# Work function, mean nearest-neighbour distance and surface energy of films with (0001) faces

Here are 7 films with (0001) faces. Their work function, mean nearest-neighbour distance and surface energy were calculated with WC in SIESTA.

```
crystal,crystal structure,film,work function (eV),mean nearest-neighbour distance (Å),surface energy (J/m²)
Pb(0001),hcp,11.7 Å,3.757,3.43,0.39
Ag3Sn(0001),P6_3/mmc,4.7 Å,4.377,2.95,0.91
Fe3Ni2(0001),R-3m,8.1 Å,3.410,2.32,2.90
Ti2O3(0001),R-3c,6.9 Å,2.641,1.91,1.95
Rh2O3(0001),R-3c,4.7 Å,5.225,1.95,1.47
CoNi2(0001),P-3m1,12.0 Å,4.899,2.42,2.46
Li3Ag(0001),P6_3/mmc,9.3 Å,3.058,2.74,0.76
```

Crystals with a higher surface energy mostly have a smaller mean nearest-neighbour distance. Compare Fe3Ni2(0001) and Ti2O3(0001): the surface energy of Fe3Ni2(0001) is higher (2.90 J/m² against 1.95 J/m²), while its mean nearest-neighbour distance is larger (2.32 Å against 1.91 Å). Another exception is CoNi2(0001) against Rh2O3(0001). The surface energy of CoNi2(0001) is higher, 2.46 J/m² against 1.47 J/m², but its mean nearest-neighbour distance of 2.42 Å is larger than the 1.95 Å of Rh2O3(0001). Fe3Ni2(0001) tops the table in surface energy with 2.90 J/m², while Pb(0001) sits at the bottom with 0.39 J/m².